**Crystals that contain cobalt, computed maximum atomic spin moment and formation energy**

Calculated values of maximum atomic spin moment and formation energy for 9 crystals that contain cobalt follow. Method: PBE. Program: VASP. Mean atomic mass is taken from the formula, not from the calculations.

| crystal | max. spin moment of an atom (μB) | formation energy (eV/atom) | mean atomic mass (u) |
|---|---|---|---|
| CoAsP (Pbca) | 0.00 | -0.44 | 55 |
| Ca3Co3Sn2Pb (Imm2) | 1.08 | -0.19 | 82 |
| ZrVCo (Amm2) | 0.00 | -0.24 | 67 |
| CoNiCuRh (Cm) | 1.87 | 0.09 | 71 |
| Fe2Co2Pt3 (I4mm) | 2.84 | -0.11 | 116 |
| Mg2Ga9Co3 (Cmcm) | 0.00 | -0.18 | 61 |
| ScTaMnCo (P4mm) | 0.36 | -0.22 | 85 |
| CoNi4Cu (Cm) | 1.76 | 0.04 | 60 |
| Co4SiSb2 (I4/mcm) | 0.42 | -0.15 | 72 |

Where the maximum atomic spin moment is larger, the formation energy is usually higher too. Compare ScTaMnCo and Mg2Ga9Co3: maximum atomic spin moment 0.36 μB against 0.00 μB, formation energy -0.22 eV/atom against -0.18 eV/atom. Despite the larger maximum atomic spin moment, ScTaMnCo has the lower formation energy.